A table of bulk modulus and shear modulus for crystals of space group P2_1/c

Here we have 12 crystals of space group P2_1/c, and for each one the table lists the bulk modulus and shear modulus, all calculated with PBEsol in the unnamed code.

```
crystal    bulk modulus (GPa)  shear modulus (GPa)
ZrHfO4                 215.97                98.72
La2ScAlO6              175.68                92.97
MgSc2GeO6              176.99                92.57
La2ScGaO6              171.16                80.31
La2YScO6               155.74                70.61
La2ScInO6              161.02                69.98
HfS2                    74.24                43.66
CaMgO4                 112.86                42.29
ZnP4                    68.47                37.43
BaCaO4                  81.56                35.63
SrSnS2                  36.30                19.19
RbCOF3                  14.77                 5.54
```

Broadly, crystals with a higher shear modulus also have a higher bulk modulus, though not every pair follows this. Take La2ScAlO6 and MgSc2GeO6, though. The shear modulus of La2ScAlO6 is higher, 92.97 GPa to 92.57 GPa, but its bulk modulus, at 175.68 GPa, is lower than the 176.99 GPa of MgSc2GeO6. Of all the crystals here, ZrHfO4 gives the highest bulk modulus, 215.97 GPa, and RbCOF3 the lowest bulk modulus, 14.77 GPa.